We calculate the maximum shift of a host atom and density of states near the Fermi level of 8 point defects in crystals that contain palladium with PBE, using VASP, and collect the values in the table below.

```
crystal  crystal structure                                      defect  max. shift of a host atom (Å)  DOS within 0.4 eV of the Fermi level (states/eV per atom)
Au3Pd           Cu3Au type           Pd interstitial, cell of 33 atoms                            1.9                                                      0.404
PdRuSi4               R-3m            H interstitial, cell of 25 atoms                            0.6                                                      0.289
PdTeSe                P3m1            H interstitial, cell of 28 atoms                            0.4                                                      0.427
Pd2Si                P-62m  Si vacancy (site 2 of 2), cell of 26 atoms                            0.2                                                      0.356
PdSe2                 Pa-3         Pd-on-Se antisite, cell of 24 atoms                            0.2                                                      0.599
V2FePd              P4/mmm          V-on-Fe antisite, cell of 32 atoms                            0.1                                                      1.130
FePd                  R-3m         Fe-on-Pd antisite, cell of 32 atoms                            0.1                                                      0.982
CdPd5Se             P4/mmm         Se-on-Cd antisite, cell of 28 atoms                            0.0                                                      0.503
```

The largest maximum shift of a host atom belongs to the Pd interstitial in Au3Pd (1.9 Å), the smallest to the Se-on-Cd antisite in CdPd5Se (0.0 Å). A larger maximum shift of a host atom tends to go with a lower density of states near the Fermi level in this table. Counter to this tendency, the density of states near the Fermi level of the H interstitial in PdTeSe (0.427 states/eV per atom) is higher than that of the Si vacancy in Pd2Si (0.356 states/eV per atom), even though the maximum shift of a host atom of the H interstitial in PdTeSe is larger (0.4 Å vs 0.2 Å).